**Density of states near the Fermi level and Fermi velocity for a set of crystals that contain niobium**

Calculations with LDA (VWN) in FLEUR MaX-R8.1 provided the density of states near the Fermi level and Fermi velocity of 17 crystals that contain niobium, which are summarized in the table below. The geometries were taken from an earlier relaxation with r2SCAN. Note on the table: the mean atomic mass follows from the formula and is not an output of the calculations.

| crystal | structure | DOS within 0.2 eV of the Fermi level (states/eV per atom) | mean Fermi velocity (×10⁵ m/s) | mean atomic mass (u) |
|---|---|---|---|---|
| NbSi | Cmmm | 0.524 | 7.244 | 60.5 |
| NbS | I4_1md | 0.578 | 4.521 | 62.5 |
| Nb2AlCu | Pmmm | 0.657 | 3.812 | 69.1 |
| TiNbRu2 | P4/mmm | 0.805 | 3.092 | 85.7 |
| Hf2NbN | Cmmm | 0.538 | 3.404 | 116.0 |
| Nb2Mo | I4/mmm | 0.900 | 5.364 | 93.9 |
| NbN | wurtzite | 0.297 | 3.136 | 53.5 |
| NbAlRhRu | P4mm | 0.658 | 4.045 | 81.0 |
| NbW | R-3m | 1.191 | 4.871 | 138.4 |
| NbWMo2 | F-43m | 0.487 | 7.185 | 117.2 |
| NbVMo2 | F-43m | 0.735 | 6.306 | 83.9 |
| NbW | Cmme | 0.654 | 6.165 | 138.4 |
| NbS | NiAs type | 0.686 | 5.065 | 62.5 |
| TaNbAsP | Imm2 | 0.172 | 3.214 | 94.9 |
| TaNbW2 | Pmmm | 0.720 | 6.423 | 160.4 |
| NbS | rock salt | 0.933 | 6.995 | 62.5 |
| TiNbMo2 | F-43m | 1.086 | 5.176 | 83.2 |

At the upper end of the Fermi velocity column stands NbSi with 7.244 ×10⁵ m/s. At the lower end stands TiNbRu2 with 3.092 ×10⁵ m/s. The density of states near the Fermi level does not follow the Fermi velocity in any evident way for this set of crystals. The mean Fermi velocity is 4.721 ×10⁵ m/s for the crystals outside the group of 4 that contain tungsten, and 6.161 ×10⁵ m/s within that group. TiNbRu2 and NbN have nearly the same Fermi velocity (3.092 ×10⁵ m/s and 3.136 ×10⁵ m/s), but their density of states near the Fermi level differs clearly: 0.805 states/eV per atom against 0.297 states/eV per atom.